Each row of the table corresponds to one of 10 crystals of four elements and gives its mean nearest-neighbour distance, Poisson's ratio and bulk modulus. The values were calculated with PBEsol using VASP.

```
crystal      structure  mean nearest-neighbour distance (Å)  Poisson's ratio  bulk modulus (GPa)
ZrHfTi2N4         Pmmm                                2.182            0.238               282.5
ZrTi3Pd4Sn4      P-43m                                2.664            0.318               132.6
CaY2Te2Se2        P2/m                                2.884            0.232                39.1
Zr3TiNi4Sn4      P-43m                                2.595            0.259               134.8
Al3GaSb2As2         Pm                                2.511            0.266                60.9
CaZn2SeS2         Imm2                                2.399            0.406                53.0
Ti4PdPt3Sn4      P-43m                                2.646            0.324               146.9
Be2Cd4Te5Se       Pmm2                                2.603            0.328                48.6
AlIn3Sb2P2        Amm2                                2.563            0.296                55.6
Al2GaSbAs2       I-4m2                                2.507            0.265                63.6
```

There is no evident connection between the Poisson's ratio and the bulk modulus of the crystals listed here. A close match in Poisson's ratio does not imply a close match in bulk modulus, as the comparison of Ti4PdPt3Sn4 and Be2Cd4Te5Se shows: their Poisson's ratios are 0.324 and 0.328, their bulk moduli 146.9 GPa and 48.6 GPa. The Poisson's ratio ranges from 0.232 for CaY2Te2Se2 up to 0.406 for CaZn2SeS2.